We look at 6 crystals of three elements. The table gives their band gaps. The values were calculated in VASP with LDA. Before these calculations, the structures had been relaxed with r2SCAN+rVV10. The mean atomic mass needs no calculation of the crystal. The formula is enough.

| crystal | structure | band gap (eV) | mean atomic mass (u) |
|---|---|---|---|
| AlB2N3 | C2/m | 2.832 | 15.1 |
| MgPbO2 | P4mm | 1.662 | 65.9 |
| GeSn6C5 | P3m1 | 0.000 | 70.4 |
| As4Te3S3 | C2/m | 0.000 | 77.9 |
| Pb3SO6 | Cmcm | 2.621 | 75.0 |
| GePb6C5 | P3m1 | 0.000 | 114.7 |

Sort the crystals by band gap. The mean atomic mass then mostly falls. So a larger band gap tends to mean a lower mean atomic mass. Not every pair follows the trend. Take Pb3SO6 and MgPbO2, with a band gap of 2.621 eV and 1.662 eV. The mean atomic mass values are 75.0 u and 65.9 u. So the mean atomic mass of Pb3SO6 is higher, against the trend. A band gap from LDA is usually smaller than the measured one.